**Tellurium-doped crystals that contain sulfur and their calculated gap between filled and empty levels and change in volume per atom**

Calculations with GFN1-xTB in tblite have given us the gap between filled and empty levels and change in volume per atom of 6 tellurium-doped crystals that contain sulfur, which are set out in the table below.

| crystal | crystal structure | defect | gap between filled and empty levels (eV) | change in volume (%) |
|---|---|---|---|---|
| ZrSeS | Imma | Te-doped, cell of 24 atoms | 0.25 | 0.37 |
| W2SeS3 | P3m1 | Te-doped, cell of 24 atoms | 1.35 | 1.49 |
| WS2 | P6_3/mmc | Te-doped, cell of 24 atoms | 1.56 | 1.27 |
| WSeS | R3m | Te-doped, cell of 36 atoms | 1.34 | 1.38 |
| W2Mo2SeS7 | P3m1 | Te-doped, cell of 48 atoms | 1.09 | 0.85 |
| WMoSe2S2 | P3m1 | Te-doped, cell of 48 atoms | 0.96 | −0.04 |

As the gap between filled and empty levels becomes larger, the change in volume per atom generally becomes larger as well, though a few crystals may depart from this pattern. This tendency does not hold everywhere. Te-doped WS2 has a larger gap between filled and empty levels than Te-doped W2SeS3 (1.56 eV against 1.35 eV), yet its change in volume per atom of 1.27 % is smaller than the 1.49 % of Te-doped W2SeS3. Of all the entries, Te-doped WS2 shows the largest gap between filled and empty levels, namely 1.56 eV, and Te-doped ZrSeS the smallest, namely 0.25 eV.